## Calculated volume per atom and band gap of crystals of space group R-3 that contain oxygen

This table collects the volume per atom and band gap of 12 crystals of space group R-3 that contain oxygen. The values come from PBE calculations carried out in Quantum ESPRESSO 7.5. The mean atomic mass follows directly from each formula and is not a calculated quantity.

\begin{tabular}{lrrr}
\hline
crystal & volume per atom (Å³) & band gap (eV) & mean atomic mass (u) \\
\hline
MoPbH2O6 & 9.70 & 0.90 & 40.12 \\
NbBiH2O6 & 9.82 & 0.84 & 39.99 \\
Ir3RuO8 & 9.88 & 0.00 & 67.14 \\
Li2IrOsO6 & 10.01 & 0.00 & 49.23 \\
MnFeC2O6 & 10.22 & 0.00 & 23.08 \\
LuTiB2O6 & 10.35 & 0.00 & 34.05 \\
TiRuO3 & 10.55 & 0.18 & 39.39 \\
Cu2IrOsO6 & 10.63 & 0.00 & 60.55 \\
Na2LiOs2O6 & 11.24 & 0.00 & 48.12 \\
Sr2Hf7O16 & 12.79 & 4.52 & 67.23 \\
HfPdO3 & 12.86 & 0.00 & 66.58 \\
NaNbO3 & 13.32 & 4.09 & 32.78 \\
\hline
\end{tabular}

The data give no clear trend of volume per atom with band gap. The largest volume per atom in the table belongs to NaNbO3 (13.32 Å³), the smallest to MoPbH2O6 (9.70 Å³).